Using SevenNet with SevenNet-0, we computed the lattice parameter c and Young's modulus of 9 crystals of the WC type. The table gives the values.

| crystal | c (Å) | Young's modulus (GPa) |
|---|---|---|
| CuAg | 4.42 | 67 |
| CuIr | 4.29 | 189 |
| FePd | 4.27 | 122 |
| CoCu | 4.23 | 130 |
| MoP | 3.19 | 190 |
| HfN | 2.88 | 279 |
| TaC | 2.87 | 288 |
| MoN | 2.85 | 279 |
| MoC | 2.83 | 361 |

The Young's modulus ranged from 67 GPa for CuAg to 361 GPa for MoC. There was a general trend in the table for the Young's modulus to be lower when the lattice parameter c was larger. Comparing CuIr with FePd gave an exception. CuIr had a larger lattice parameter c, 4.29 Å against 4.27 Å, and still a Young's modulus that was higher, 189 GPa against 122 GPa. The 3 crystals that contain copper had a mean Young's modulus of 129 GPa, the others one of 253 GPa.